For 11 crystals that contain phosphorus the table gives formation energy, Debye temperature, Poisson's ratio and density, each value calculated at the PBEsol+D3(BJ) level with SIESTA.

```
crystal           formation energy (eV/atom)  elastic Debye temperature (K)  Poisson's ratio  density (g/cm³)
Ga3AsPN (Imm2)                       -0.2733                            403            0.272             5.22
Al3As2P (Imm2)                       -0.4227                            418            0.278             3.32
In3BP4 (P-43m)                       -0.0295                            353            0.293             4.73
Al5As2P3 (I-4m2)                     -0.4506                            456            0.279             2.96
AlIn5P6 (P3m1)                       -0.1825                            311            0.304             4.48
GaIn3P4 (P-43m)                      -0.1791                            318            0.292             4.70
Al2PN (P3m1)                         -0.7738                            596            0.301             2.78
AlGaPN (R3m)                         -0.5872                            513            0.287             3.95
Al3P2N (P3m1)                        -0.5979                            564            0.297             2.61
In3AsPN (Imm2)                       -0.0334                            270            0.336             5.76
In3As2P (Imm2)                       -0.1511                            254            0.305             5.40
```

If you run down the column, Al2PN has the highest Debye temperature at 596 K, and In3As2P has the lowest at 254 K. Looking across the table, a higher formation energy tends to come with a lower Debye temperature. Compare In3BP4 with AlIn5P6. The formation energy is higher for In3BP4 (-0.0295 eV/atom against -0.1825 eV/atom), but the Debye temperature of In3BP4 is higher (353 K against 311 K).